### A look at density and mean nearest-neighbour distance in crystals of space group Pnma

For 11 crystals of space group Pnma, the density and mean nearest-neighbour distance listed here come from calculations with CHGNet 0.3.0+D3(BJ), carried out in the chgnet package. One column stands apart: the mean atomic mass is read off the formula, not obtained from the calculations.

| crystal | density (g/cm³) | mean nearest-neighbour distance (Å) | mean atomic mass (u) |
|---|---|---|---|
| TiPtSi | 10.4 | 2.46 | 90.34 |
| Bi2Se3 | 8.3 | 2.95 | 130.97 |
| BiIO | 8.0 | 2.59 | 117.29 |
| BiTeBr | 7.2 | 3.05 | 138.83 |
| MoSeS | 6.2 | 2.45 | 68.99 |
| MgAgP | 5.3 | 2.57 | 54.38 |
| BaZrS3 | 4.4 | 2.66 | 64.95 |
| BaH2 | 4.3 | 2.62 | 46.45 |
| NaZnF3 | 4.1 | 2.10 | 29.07 |
| As2S3 | 4.0 | 2.33 | 49.20 |
| H4CN2O | 1.6 | 1.09 | 7.51 |

In most cases, the crystals with the larger mean nearest-neighbour distance are also the ones with the higher mean atomic mass. The comparison between BaH2 and MoSeS breaks the pattern. The mean nearest-neighbour distance is 2.62 Å for BaH2 and 2.45 Å for MoSeS, but the mean atomic mass of BaH2, 46.45 u, is lower than the 68.99 u found for MoSeS. The largest mean nearest-neighbour distance in the table belongs to BiTeBr, at 3.05 Å, while H4CN2O sits at the other end with 1.09 Å. Although BiIO and BaH2 share almost the same mean nearest-neighbour distance, namely 2.59 Å and 2.62 Å, they differ markedly in mean atomic mass, with 117.29 u and 46.45 u.